Calculated minimum direct gaps of crystals that contain gallium

For this part of the work we calculated the minimum direct gaps of 20 crystals that contain gallium, using LDA as implemented in FLEUR MaX-R8.1, and the results are collected in the table below. We took the crystal structures as relaxed earlier with r2SCAN. No calculation stands behind the mean atomic mass, which we obtained from the formula of each crystal.

```
crystal     structure  mean atomic mass (u)  minimum direct gap (eV)
ScGaIn2N4        C2/m                  50.0                      1.2
AlGa2InP4       P-42m                  50.6                      1.3
AlGa5N6            R3                  38.3                      2.3
GaIn2P3          Imm2                  65.4                      0.6
ScAl2GaO6       P-3m1                  26.5                      3.4
GaPSe2S2           C2                  53.8                      1.9
GaAlAs2           R3m                  61.6                      0.7
Al2GaInSb4      P-4m2                  90.7                      0.3
GaAlN2           P3m1                  31.2                      2.9
GaAlAs2         P-4m2                  61.6                      0.9
YSc2GaN4         Cmmm                  38.1                      0.4
AlGaInP3         P3m1                  50.7                      1.0
AlGa2N3          Immm                  34.7                      1.3
GaTlSe2        I4/mcm                 108.0                      0.4
ZnAlGaO4         Imma                  32.3                      3.2
Ga2Te5           I4/m                 111.1                      1.0
Y2Sc2GaN5        C2/m                  40.7                      1.2
Al3GaSb4        P-43m                  79.7                      0.6
LaGaO3           R-3c                  51.3                      3.7
ScGaO3       P6_3/mmc                  32.5                      3.0
```

- The minimum direct gap ranges from 0.3 eV for Al2GaInSb4 up to 3.7 eV for LaGaO3.
- There is a general tendency for the minimum direct gap to be smaller where the mean atomic mass is higher, even if not every crystal follows it.
- This tendency does not hold everywhere. GaPSe2S2 has a higher mean atomic mass than YSc2GaN4 (53.8 u against 38.1 u), yet its minimum direct gap of 1.9 eV is larger than the 0.4 eV of YSc2GaN4.
- With a mean atomic mass of 51.3 u against 34.7 u for AlGa2N3, LaGaO3 too has the higher mean atomic mass of its pair, and yet its minimum direct gap, at 3.7 eV, is larger than the 1.3 eV found for AlGa2N3.